Using VASP with HSE06, the mean nearest-neighbour distance and density were calculated for 6 crystals that contain silicon, and the results are collected below. Mean atomic mass is included as a quantity fixed by the formula, independent of the calculations.

```
crystal     structure  mean atomic mass (u)  mean nearest-neighbour distance (Å)  density (g/cm³)
Au2HgSiSe4      I-42m                   117                                2.427            7.661
SiPb6O8         F-43m                    93                                1.995            7.630
PtSi2        fluorite                    84                                2.488            8.794
TiPdSi           Pnma                    61                                2.469            6.938
SiGeO4         P222_1                    27                                1.655            2.877
SiO2           C222_1                    20                                1.605            2.135
```

Crystals with a higher mean atomic mass tend to have a higher density as well. The tendency does not hold for Au2HgSiSe4 and PtSi2. Although Au2HgSiSe4 has a higher mean atomic mass (117 u, against 84 u for PtSi2), its density of 7.661 g/cm³ is lower than the 8.794 g/cm³ of PtSi2. Density is the mean atomic mass divided by the volume per atom. For Au2HgSiSe4, the heavier atoms are outweighed by a larger volume per atom, 25.43 Å³ compared with 15.81 Å³ for PtSi2, and Au2HgSiSe4 is therefore the less dense crystal.